Values of mean nearest-neighbour distance and density of states near the Fermi level for 7 films that contain nickel are given below. They were computed with the unnamed plane-wave code using PBE.

\begin{tabular}{lrrrr}
\hline
crystal & crystal structure & film & mean nearest-neighbour distance (Å) & DOS within 0.2 eV of the Fermi level (states/eV per atom) \\
\hline
In3Ni2(0001) & P-3m1 & 21.5 Å & 2.6615 & 0.37 \\
NiPd5(10-10) & P-3m1 & 9.6 Å & 2.6371 & 1.77 \\
Ni2PdPt(100) & – & 9 Å, Pd at the surface & 2.5579 & 1.52 \\
Al5NiPt2Ru2(110) & P4mm & 4.4 Å & 2.5384 & 0.81 \\
TaNi3(100) & Pmmn & 6.4 Å & 2.5080 & 0.48 \\
NiPdSi2(001) & P2\_1/m & 11.9 Å & 2.3305 & 0.44 \\
Ni2B(100) & I4/mcm & 5.0 Å & 1.9690 & 0.64 \\
\hline
\end{tabular}

The largest value of mean nearest-neighbour distance belongs to In3Ni2(0001) (2.6615 Å), the smallest to Ni2B(100) (1.9690 Å). The values of density of states near the Fermi level give no clear indication of mean nearest-neighbour distance here.